Computed mean nearest-neighbour distance and density for a set of crystals of space group R-3 that contain oxygen

Below we give the mean nearest-neighbour distance and density for 15 crystals of space group R-3 that contain oxygen, as calculated with PET-MAD-S 1.6 in UPET. Unlike the other columns, the mean atomic mass is not a calculated result. It follows from the formula alone.

| crystal | mean atomic mass (u) | mean nearest-neighbour distance (Å) | density (g/cm³) |
|---|---|---|---|
| CaSnO3 | 41 | 2.10 | 5.13 |
| CdSnO3 | 56 | 2.09 | 7.13 |
| TiZnO3 | 32 | 1.90 | 5.20 |
| Ba2SrSeO6 | 54 | 2.10 | 6.08 |
| Na2TaNbO6 | 42 | 2.06 | 5.84 |
| VAgO3 | 41 | 1.86 | 5.77 |
| NaBiO3 | 56 | 2.15 | 6.51 |
| ZnCdC2O6 | 30 | 1.47 | 4.78 |
| VCuO3 | 32 | 1.82 | 5.43 |
| VAuO3 | 59 | 1.88 | 8.06 |
| HfMoH2O6 | 37 | 1.56 | 6.89 |
| ZrCu2WO6 | 50 | 1.96 | 7.38 |
| HfWH2O6 | 46 | 1.56 | 8.48 |
| BaBiO3 | 79 | 2.26 | 7.93 |
| AlGaO3 | 29 | 1.88 | 5.29 |

With 8.48 g/cm³, HfWH2O6 reaches the highest density of the set. ZnCdC2O6 marks the other end with 4.78 g/cm³. The density and the mean atomic mass follow a common trend: where the density is higher, the mean atomic mass is usually higher too.

One exception is HfWH2O6: its density is higher than that of CdSnO3 (8.48 g/cm³ against 7.13 g/cm³), yet its mean atomic mass is lower (46 u against 56 u). The volume per atom of CdSnO3 is 13.00 Å³, compared with 9.02 Å³ for HfWH2O6. This larger volume outweighs the heavier atoms of CdSnO3 and makes it less dense than HfWH2O6, as density equals mean atomic mass over volume per atom.